# Calculated band gaps of crystals that contain oxygen

We calculated the band gaps of 13 crystals that contain oxygen with revPBE, using GPAW 26.7.0, and the results are listed below. The crystal structures had been relaxed with PBE before these calculations. The mean atomic mass does not come out of the calculations but follows from the chemical formula. With revPBE, calculated band gaps tend to come out smaller than measured ones.

\begin{tabular}{lrrr}
\hline
crystal & structure & mean atomic mass (u) & band gap (eV) \\
\hline
SiO2 & P6\_322 & 20 & 6.38 \\
Mg2TiGeO6 & R3 & 27 & 3.13 \\
LuNbO4 & P2\_1 & 55 & 2.82 \\
Sr2ZrTiO6 & Fm-3m & 41 & 2.46 \\
ZrTiPb2O6 & Pmm2 & 65 & 2.39 \\
In2SiGeO7 & Cm & 40 & 2.35 \\
ScGaIn2O6 & R3 & 44 & 2.33 \\
CaHfTiPbO6 & P-42\_1m & 57 & 1.98 \\
LaYCr2O6 & R3 & 43 & 1.55 \\
Sr4Bi2O & I4/mmm & 112 & 0.98 \\
WO3 & P4/nmm & 58 & 0.60 \\
InCu7O4 & C2/m & 52 & 0.49 \\
HfTaO4 & P2\_1/c & 71 & 0.00 \\
\hline
\end{tabular}

If you compare pairs of crystals, the one with the larger band gap mostly has the lower mean atomic mass. An example that breaks the pattern: ZrTiPb2O6 (band gap 2.39 eV, mean atomic mass 65 u) and LaYCr2O6 (band gap 1.55 eV, mean atomic mass 43 u). Although the band gap of ZrTiPb2O6 is larger, its mean atomic mass is higher. Among these crystals, SiO2 has the largest band gap (6.38 eV) and HfTaO4 the smallest (0.00 eV).